Calculations with PBE, carried out in GPAW 26.7.0, provide the maximum gap near the Fermi level, distance to the site's neighbours and change in volume per atom of the 9 point defects in crystals that contain arsenic listed in the table below.

```
crystal   crystal structure                      defect  max. gap near the Fermi level (eV)  mean distance to neighbours (Å)  change in volume (%)
AlGa2As3               Imm2  Te-doped, cell of 30 atoms                                 0.5                           2.7354                  2.89
Al5As4P                Imm2  Sn-doped, cell of 30 atoms                                 0.8                           2.6274                  1.90
Cu3AsS4              Pmn2_1  Se-doped, cell of 32 atoms                                 1.0                           2.4284                  1.09
AlAs            zinc blende  Hg-doped, cell of 54 atoms                                 1.3                           2.6343                  0.79
GaB2As3                Imm2                       10% C                                 0.2                           2.1197                 -0.25
K2AgAs                 Cmcm  Sr-doped, cell of 32 atoms                                 1.0                           3.7470                 -0.47
BAs                wurtzite   S-doped, cell of 36 atoms                                 0.9                           2.0260                 -0.78
FeAs2                  Pnnm                     12.5% P                                 0.2                           2.3411                 -2.07
Al5AsP4                 R3m   C-doped, cell of 30 atoms                                 1.2                           2.0169                 -3.54
```

There is no evident relation in this table between the change in volume per atom of a crystal and its maximum gap near the Fermi level.